## Calculated volume per atom, band gap and lattice parameter c of crystals of space group Fmm2 that contain tellurium

All values below come from r2SCAN calculations in GPAW and give the volume per atom, band gap and lattice parameter c of 9 crystals of space group Fmm2 that contain tellurium.

```
crystal       volume per atom (Å³)  band gap (eV)  c (Å)
Ga4TeSeS2                   24.522          0.261  11.52
In4TeSe2S                   28.812          0.149  11.63
Ga4GeSb2Te                  27.623          0.445  12.09
Ag2HgSnTe2S2                29.157          0.000  12.32
Mg2Zn2Te3Se                 29.237          2.054  12.41
Hg2Pb2TeSe3                 35.997          0.376  13.53
Na2HgSnTe2S2                32.477          0.277  13.77
K2HgSnTe2S2                 37.416          0.186  15.61
Cs4Si3Te3                   43.220          0.000  16.74
```

A larger volume per atom mostly goes with a larger lattice parameter c. Not every pair follows the rule. The volume per atom of In4TeSe2S is larger than that of Ga4GeSb2Te, 28.812 Å³ against 27.623 Å³, yet its lattice parameter c, 11.63 Å, is smaller than that of Ga4GeSb2Te, 12.09 Å. The 4 crystals that contain selenium have a mean lattice parameter c of 12.27 Å, the rest 14.11 Å. At the top in lattice parameter c stands Cs4Si3Te3 with 16.74 Å, at the bottom Ga4TeSeS2 with 11.52 Å.